Table of mean nearest-neighbour distance, formation energy and density for crystals that contain rhodium

In this exercise we look at 12 crystals that contain rhodium. Their mean nearest-neighbour distance, formation energy and density were calculated with PET-MAD-S 1.6, using UPET, and are listed in the table. The mean atomic mass follows from the chemical formula alone and did not need any calculation.

```
crystal      structure  mean nearest-neighbour distance (Å)  mean atomic mass (u)  formation energy (eV/atom)  density (g/cm³)
RhRu2        CdI2 type                               2.6421                101.68                       0.064             12.4
RhIrMo6           Pm-3                               2.5363                108.85                      -0.054             11.8
PtRhMo2           P4mm                               2.6934                122.47                      -0.100             13.5
Li4RhH4           I4/m                               1.8211                 14.97                      -0.444              2.8
NaLuRhSb         P-42m                               2.9207                105.66                      -0.526              8.6
RhGe              Pnma                               2.4619                 87.77                      -0.566              9.5
TiRh           WC type                               2.6309                 75.39                      -0.585              8.3
AlGaRh2        Heusler                               2.5867                 75.63                      -0.951              9.4
BaRh2As2        I4/mmm                               2.6444                 98.60                      -0.952              7.6
Hf3Rh3Si2Ge        P-6                               2.5663                108.11                      -1.055             11.4
Al4Rh3Ru         Im-3m                               2.5828                 64.72                      -1.093              8.1
Al2RhIr         P4/mmm                               2.5842                 87.27                      -1.104             10.8
```

In most cases, a crystal with a higher density also has a higher mean atomic mass. Against this tendency, AlGaRh2 has a higher density than BaRh2As2 (9.4 g/cm³ against 7.6 g/cm³) and still a lower mean atomic mass (75.63 u against 98.60 u). In this pair the less dense crystal is BaRh2As2, despite its heavier atoms. Each atom takes up more room (21.486 Å³ against 13.324 Å³ for AlGaRh2), and because density is mean atomic mass divided by volume per atom, that explains the result. Looking at the density column, the highest value belongs to PtRhMo2 (13.5 g/cm³) and the lowest to Li4RhH4 (2.8 g/cm³).